The table collects PBE results from GPAW for the electron affinity and ionisation energy of 14 films with (010) faces.

```
crystal,crystal structure,film,electron affinity (eV),ionisation energy (eV)
BaCl2(010),Pnma,7.1 Å,2.2,7.371
Ba2AlSb(010),Amm2,5.2 Å,2.3,2.381
BaI2(010),Pnma,10.9 Å,2.6,6.662
Na2Te(010),Pnma,9.6 Å,2.6,4.219
MgZnO2(010),Cm,6.6 Å,3.6,5.735
SiGeO4(010),Cc,8.9 Å,4.3,8.354
GaInSbAs(010),Pmm2,15.4 Å,4.3,4.426
NaNO2(010),Imm2,8.2 Å,4.4,6.210
ZnGeN2(010),Pna2_1,9.7 Å,4.4,5.982
In5As2P3(010),Cm,6.4 Å,4.5,5.097
Al3Ga2Sb5(010),Cm,6.6 Å,4.7,4.793
ZnCdO2(010),Pmc2_1,6.1 Å,4.9,5.836
RuP4(010),P-1,13.2 Å,5.0,5.163
GeSnO4(010),P2_12_12,5.1 Å,6.5,7.400
```

With 6.5 eV, GeSnO4(010) tops the table in electron affinity, and BaCl2(010) comes last with 2.2 eV. No consistent trend links the electron affinity to the ionisation energy among the crystals listed. Averaged over the 3 crystals that contain barium, the electron affinity is 2.4 eV, compared with 4.5 eV for the rest.